# Calculation results for films with (11-20) faces, band gap, mean nearest-neighbour distance and electron affinity

The unnamed code was used with r2SCAN+D3(BJ) to calculate the band gap, mean nearest-neighbour distance and electron affinity of 12 films with (11-20) faces. The table gives the results.

| crystal | crystal structure | film | band gap (eV) | mean nearest-neighbour distance (Å) | electron affinity (eV) |
|---|---|---|---|---|---|
| KClO3(11-20) | R3m | 8.6 Å | 5.824 | 1.75 | 0.9 |
| MgGeN2(11-20) | P3m1 | 4.9 Å | 1.222 | 1.84 | 4.2 |
| CuScO2(11-20) | P6_3/mmc | 6.5 Å | 2.519 | 1.86 | 1.8 |
| ScAlO3(11-20) | R3c | 5.1 Å | 4.166 | 1.88 | 2.5 |
| AlN(11-20) | P6_3/mmc | 9.9 Å | 2.597 | 1.88 | 2.2 |
| CaRu2O6(11-20) | P-31m | 10.4 Å | 0.277 | 1.91 | 5.1 |
| LiSbO3(11-20) | R-3 | 5.2 Å | 2.608 | 1.93 | 4.7 |
| Y2ScAlO6(11-20) | P-6m2 | 5.3 Å | 3.460 | 1.96 | 1.6 |
| InBiO3(11-20) | R3c | 8.8 Å | 2.550 | 2.11 | 3.6 |
| GaInP2(11-20) | P3m1 | 6.0 Å | 1.350 | 2.38 | 4.4 |
| Al2SbP(11-20) | R3m | 10.3 Å | 0.738 | 2.42 | 4.4 |
| KYS2(11-20) | R-3m | 6.1 Å | 2.159 | 2.77 | 2.3 |

In band gap, KClO3(11-20) leads the table with 5.824 eV. CaRu2O6(11-20) comes last with 0.277 eV. Where the electron affinity is larger, the band gap is mostly smaller. LiSbO3(11-20) is an exception. Its electron affinity is larger than that of KYS2(11-20), 4.7 eV against 2.3 eV. Yet its band gap is larger, 2.608 eV against 2.159 eV. The crystals that contain oxygen number 7. They have a mean band gap of 3.058 eV. For the rest it is 1.613 eV.